**A comparison of surface energy and density of states near the Fermi level in films with (100) faces**

The table below lists the surface energy and density of states near the Fermi level of 12 films with (100) faces. All values were calculated with PBEsol in CP2K.

```
crystal         crystal structure   film  surface energy (J/m²)  DOS within 0.2 eV of the Fermi level (states/eV per atom)
TaMo(100)                    Cmmm  6.4 Å                  3.713                                                        1.7
TaVN(100)                  P4/nmm  6.1 Å                  3.364                                                        0.8
TaNbAsP(100)                 Imm2  5.0 Å                  2.692                                                        0.7
Nb5V2(100)                   C2/m  4.6 Å                  2.520                                                        1.1
WMoN2(100)                   Pmm2  4.3 Å                  2.423                                                        0.7
CoRuSiGe(100)                P2_1  4.6 Å                  2.209                                                        0.9
Mn2PtRuP2(100)             Pmn2_1  3.6 Å                  1.893                                                        0.6
LaIr2Si2(100)              P4/nmm  4.2 Å                  1.809                                                        0.6
NiRhAs(100)                P4/nmm  3.6 Å                  1.592                                                        0.8
Ir2RuSi6(100)              I4/mmm  3.9 Å                  1.470                                                        0.5
Al2CuPt(100)                 P2_1  4.7 Å                  1.287                                                        0.3
NiCuAgSn(100)              Pmn2_1  8.7 Å                  1.151                                                        0.5
```

- Among these crystals, the surface energy is highest for TaMo(100) (3.713 J/m²) and lowest for NiCuAgSn(100) (1.151 J/m²).
- The surface energy and the density of states near the Fermi level seem to follow each other: in most cases, a crystal with a higher surface energy also has a higher density of states near the Fermi level.
- An exception is TaNbAsP(100): its surface energy is higher than that of CoRuSiGe(100) (2.692 J/m² against 2.209 J/m²), yet its density of states near the Fermi level is lower (0.7 states/eV per atom against 0.9 states/eV per atom).
- The 3 crystals that contain tantalum have a mean surface energy of 3.256 J/m², while the others have a mean surface energy of 1.817 J/m².